Below are mean nearest-neighbour distance and band gap of 13 crystals that contain magnesium. None of the values is measured. They were computed in the unnamed code with r2SCAN+D4. The mean atomic mass is not a calculated result. It follows from the formula.

\begin{tabular}{lrrr}
\hline
crystal & mean atomic mass (u) & mean nearest-neighbour distance (Å) & band gap (eV) \\
\hline
CaMg2Sb2 (P-3m1) & 66.44 & 2.921 & 1.180 \\
MgCdTe2 (Pmc2\_1) & 97.98 & 2.796 & 2.107 \\
Mg3Zn2CdTe6 (P31m) & 90.14 & 2.704 & 1.890 \\
Mg5CdAs4 (P-42m) & 53.36 & 2.653 & 0.672 \\
Mg3Zn2CdSe6 (P31m) & 65.83 & 2.501 & 2.172 \\
Mg2Cd3S5 (I-4m2) & 54.61 & 2.481 & 2.375 \\
Mg5ZnS6 (R3) & 31.61 & 2.395 & 3.878 \\
CaMg2N2 (P-3m1) & 23.34 & 2.206 & 2.821 \\
Ca3Mg3N4 (C2) & 24.92 & 2.154 & 1.225 \\
MgZnO2 (R-3m) & 30.42 & 2.103 & 3.440 \\
MgZnF4 (I4\_1md) & 27.61 & 1.989 & 5.540 \\
MgF2 (P4\_2/mnm) & 20.77 & 1.975 & 8.117 \\
Mg2AlInO5 (P6\_3/mmc) & 30.05 & 1.937 & 3.312 \\
\hline
\end{tabular}

For mean nearest-neighbour distance, CaMg2Sb2 leads with 2.921 Å. Mg2AlInO5 comes last with 1.937 Å. Sorting by mean atomic mass roughly sorts by mean nearest-neighbour distance too. The crystals with a higher mean atomic mass mostly show a larger mean nearest-neighbour distance. Mg2AlInO5 goes against this trend. Its mean atomic mass is higher than that of CaMg2N2, 30.05 u against 23.34 u. Yet its mean nearest-neighbour distance is smaller, 1.937 Å against 2.206 Å.